Below are the calculated lattice parameter a and density of 13 crystals of space group P-43m that contain sulfur. All values come from LDA calculations in GPAW.

| crystal | a (Å) | density (g/cm³) |
|---|---|---|
| Hg4Se3S | 6.009 | 8.2 |
| Hg4Te3S | 6.278 | 8.2 |
| Hg4TeS3 | 5.977 | 8.0 |
| Hg4SeS3 | 5.885 | 8.0 |
| TaAu3S4 | 5.820 | 7.6 |
| Cd4Te3S | 6.228 | 5.9 |
| Cd4TeS3 | 5.910 | 5.4 |
| TaCu3S4 | 5.364 | 5.4 |
| NbAg3S4 | 5.833 | 4.6 |
| NbCu3S4 | 5.354 | 4.5 |
| VCu3S4 | 5.253 | 4.2 |
| Be4Se3S | 5.018 | 4.0 |
| Be4SeS3 | 4.876 | 3.0 |

The density increases steadily down the group in the series VCu3S4 4.2 g/cm³, NbCu3S4 4.5 g/cm³, TaCu3S4 5.4 g/cm³. As a tendency, the lattice parameter a is larger for the crystals with a higher density. Hg4SeS3 and Cd4Te3S run against this tendency. The density is 8.0 g/cm³ for Hg4SeS3 and 5.9 g/cm³ for Cd4Te3S, but the lattice parameter a of Hg4SeS3, 5.885 Å, is smaller than that of Cd4Te3S, 6.228 Å. The 4 crystals that contain mercury have a mean density of 8.1 g/cm³. For the others, the mean is 5.0 g/cm³.